## Overview of volume per atom and density in elemental crystals

Below are the volume per atom and density of 6 elemental crystals. Every value was computed with TPSS using VASP 6.6.1.

```
crystal  structure  volume per atom (Å³)  density (g/cm³)
Au             hcp                 17.47             18.7
Ru             hcp                 13.62             12.3
Cu             fcc                 11.54              9.1
Nb             bcc                 17.99              8.6
B             Pmmn                  8.91              2.0
Be             fcc                  7.87              1.9
```

The density ranges from 1.9 g/cm³ for Be up to 18.7 g/cm³ for Au. A higher density tends to go with a larger volume per atom, although not in every case. This does not hold for Ru and Nb. The density of Ru is higher (12.3 g/cm³ against 8.6 g/cm³), but its volume per atom of 13.62 Å³ is smaller than the 17.99 Å³ of Nb. For reference, density equals mean atomic mass over volume per atom. If the mass is in u and the volume in Å³, the factor 1.6605 converts the result to g/cm³.